For 15 point defects in crystals that contain platinum, the maximum atomic spin moment and defect formation energy were calculated with PBEsol, using VASP, and are collected in the table that follows.

```
crystal      crystal structure                                                                                       defect  max. spin moment of an atom (μB)  defect formation energy (eV)
Mn3Ni2PtSb3               P3m1                                   Sb vacancy (next to 6 Mn, 1 Ni and 3 Pt), cell of 35 atoms                              3.92                         3.528
Sc2MnPt9                P4/mmm                                                             O interstitial, cell of 25 atoms                              3.70                         0.874
Fe2Ni3Pt3                P-4m2  Fe vacancy (next to 8 Ni and 4 Pt), −2% biaxial strain in the (001) plane, cell of 31 atoms                              3.05                         1.618
Fe3Pt               Cu3Au type                                                                 Fe vacancy, cell of 31 atoms                              2.74                         1.700
FeCo6Pt                 P4/mmm                                         Co vacancy (next to 8 Co and 4 Pt), cell of 31 atoms                              2.51                         1.469
CoNiPt2                   Cmmm                                                                 Ni vacancy, cell of 31 atoms                              1.95                         1.423
NiPtF6                     R-3                                                            Cu interstitial, cell of 33 atoms                              1.56                         1.844
TiPtSn            half-Heusler                                                          Ti-on-Pt antisite, cell of 24 atoms                              1.15                         4.473
TiPtGe            half-Heusler                                                          Ti-on-Pt antisite, cell of 48 atoms                              1.13                         4.467
Ni2Pt                     Immm                                                                 Ni vacancy, cell of 26 atoms                              0.76                         1.409
NiPt                    P4/mmm                                                          Pt-on-Ni antisite, cell of 32 atoms                              0.70                         0.123
Ba4Ti2PtO10               Cmce                                                             H interstitial, cell of 35 atoms                              0.52                         0.665
Rb2PtCl6                 Fm-3m                                                                 Cl vacancy, cell of 35 atoms                              0.47                         1.773
K2PtCl6                  Fm-3m                                                                 Pt vacancy, cell of 35 atoms                              0.42                         7.105
Cs2PtC2                  P-3m1                                                                 Cs vacancy, cell of 29 atoms                              0.10                         1.786
```

No consistent connection between the maximum atomic spin moment and the defect formation energy can be discerned in these data. The defect formation energy ranges from 0.123 eV for the Pt-on-Ni antisite in NiPt to 7.105 eV for the Pt vacancy in K2PtCl6.